Crystals that contain phosphorus: Debye temperature and minimum optical phonon frequency

I ran LDA calculations in GPAW on 6 crystals that contain phosphorus to get their Debye temperature and minimum optical phonon frequency. The table gives the results.

```
crystal     structure  elastic Debye temperature (K)  min. optical phonon at Γ (cm⁻¹)
In3Sb2P          Imm2                         226.72                             41.0
KSnP           P6_3mc                         263.90                             43.2
AlTlAsP          P3m1                         266.06                             49.9
LiHgP    half-Heusler                         283.79                            169.2
NaLi2P        Heusler                         555.84                            195.9
B2PN              R3m                        1254.07                            294.1
```

The ranking by minimum optical phonon frequency matches the ranking by Debye temperature exactly.